This memo covers 6 crystals of space group I4/m that contain oxygen. For each one the table gives the band gap and volume per atom, calculated with PBEsol in the unnamed plane-wave code. With PBEsol, calculated band gaps usually come out below the measured ones. Some of these crystals exist only on paper, and calculations like these do not show which of them can be made.

| crystal | band gap (eV) | volume per atom (Å³) |
|---|---|---|
| Sr2CoTeO6 | 0.00 | 12.353 |
| Sr2ZrTiO6 | 2.71 | 12.711 |
| Sr2TiNbO6 | 0.00 | 12.329 |
| Sr2TiRuO6 | 0.00 | 11.806 |
| ZrTiPb2O6 | 2.06 | 12.963 |
| Sr2CdWO6 | 3.11 | 13.460 |

In general, a larger volume per atom goes with a larger band gap in this set, with some exceptions. One exception is ZrTiPb2O6: its volume per atom is larger than that of Sr2ZrTiO6 (12.963 Å³ against 12.711 Å³), yet its band gap is smaller (2.06 eV against 2.71 eV).